For 16 crystals that contain oxygen we calculated the Young's modulus and minimum optical phonon frequency with SevenNet-l3i5 in SevenNet 0.13.0, and the results are gathered in the table below.

| crystal | structure | Young's modulus (GPa) | min. optical phonon at Γ (cm⁻¹) |
|---|---|---|---|
| TiO2 | rutile | 260.6 | -135.03 |
| Ba2HfMnO6 | P4/mmm | 235.1 | -166.74 |
| TiMnO4 | Cmmm | 231.7 | 131.64 |
| Ba2TiMnO6 | Fm-3m | 225.5 | -123.06 |
| Ir3RuO8 | Cmmm | 208.5 | 115.74 |
| Mg4Cd3O7 | R-3m | 170.0 | 55.27 |
| ZrTiNi2O6 | R3 | 162.0 | 157.81 |
| Na4IrRuO6 | C2 | 110.9 | 110.32 |
| V2ZnP4O14 | P-1 | 71.0 | -65.38 |
| KZr2AlO6 | Amm2 | 63.7 | 75.59 |
| HgPbO3 | R32 | 59.2 | 34.25 |
| HfV3O8 | Pm | 55.0 | 25.95 |
| PbSO4 | Pmn2_1 | 42.2 | 33.81 |
| SrZnO2 | R-3m | 40.9 | 112.77 |
| SnSiO4 | C222_1 | 29.5 | 50.55 |
| KBrO4 | I4_1/a | 20.7 | 64.27 |

The Young's modulus does not follow the minimum optical phonon frequency in any recognisable pattern across this set. The 3 crystals that contain manganese have a mean minimum optical phonon frequency of -52.72 cm⁻¹, while the others average 48.92 cm⁻¹. Looking at the minimum optical phonon frequency, the values span from -166.74 cm⁻¹ for Ba2HfMnO6 to 157.81 cm⁻¹ for ZrTiNi2O6. Any row of the table that contains a negative frequency marks an imaginary mode, and a structure with such a mode is not stable in the arrangement shown.